# Minimum optical phonon frequency, maximum zone-centre phonon frequency without LO shift and lattice parameter a of crystals of space group Pn-3m

The table lists the minimum optical phonon frequency, maximum zone-centre phonon frequency without LO shift and lattice parameter a of 8 crystals of space group Pn-3m, calculated with MACE-MPA-0 in MACE.

| crystal | min. optical phonon at Γ (cm⁻¹) | max. phonon at Γ, no LO shift (cm⁻¹) | a (Å) |
|---|---|---|---|
| Rb3LiO2 | -221 | 300 | 6.601 |
| LiAg3O2 | -146 | 311 | 5.646 |
| Hg2O | -277 | 259 | 5.297 |
| In2O | -91 | 236 | 5.109 |
| LiCu3O2 | -157 | 344 | 5.085 |
| Na2O | -100 | 436 | 5.023 |
| Cu2O | 57 | 595 | 4.292 |
| Li2O | -47 | 719 | 4.241 |

Of all entries, Cu2O has the highest minimum optical phonon frequency, at 57 cm⁻¹, while Hg2O has the lowest, at -277 cm⁻¹. Broadly, minimum optical phonon frequency and lattice parameter a run opposite, so a higher minimum optical phonon frequency usually means a smaller lattice parameter a. The trend fails for Rb3LiO2 against Hg2O. With the higher minimum optical phonon frequency (-221 cm⁻¹ against -277 cm⁻¹), Rb3LiO2 has the larger lattice parameter a (6.601 Å against 5.297 Å). In the phonon table, negative values mark imaginary frequencies, and any such value means the structure is unstable in this form.